# Table of minimum optical phonon frequency, volume per atom and density for crystals of space group P-1 that contain nitrogen

The table lists the minimum optical phonon frequency, volume per atom and density of 16 crystals of space group P-1 that contain nitrogen, as calculated with rVV10 in the unnamed plane-wave code.

```
crystal          min. optical phonon at Γ (cm⁻¹)  volume per atom (Å³)  density (g/cm³)
H5C5N3O                                       58                  9.34            1.563
H6C14SN2OF2                                   51                 10.93            1.684
H7C14N2F                                      48                 10.58            1.453
NiH12C12N2Cl4                                 47                 11.24            1.833
H7C14BrN2                                     47                 10.79            1.815
H7C14IN2                                      42                 11.10            2.059
HgH4C3NF2                                     40                 10.08            4.383
H2C9S2Br2N2                                   36                 14.24            2.484
C8NCl4                                        35                 15.62            2.060
H3Se2C4NO                                     32                 13.00            2.775
H12C22SN2O2                                   32                  9.92            1.582
H3C4N                                         31                  9.74            1.387
H2C9S2I2N2                                    27                 15.73            2.832
TeH5C5N3                                      24                 12.05            2.311
SiH22C16Br6N2F2                               23                 11.81            2.260
HgH4C3I2N                                     15                 17.56            4.371
```

Of the listed crystals, HgH4C3I2N has the largest volume per atom, at 17.56 Å³, and H5C5N3O the smallest, at 9.34 Å³. Where the density is higher, the volume per atom is usually larger too. One exception is given by HgH4C3NF2 and C8NCl4, with values of density of 4.383 g/cm³ and 2.060 g/cm³ and values of volume per atom of 10.08 Å³ and 15.62 Å³. Here the crystal with the higher density, HgH4C3NF2, has the smaller volume per atom. Densities are calculated by dividing the mean atomic mass, in u, by the volume per atom, in Å³, and multiplying by 1.6605 for g/cm³. For HgH4C3NF2 and HgH4C3I2N, the values of density lie close together (4.383 g/cm³, 4.371 g/cm³), whereas those of volume per atom do not (10.08 Å³, 17.56 Å³). Some of these crystals exist only on paper, and whether all of them can be made is not shown by calculations of this kind.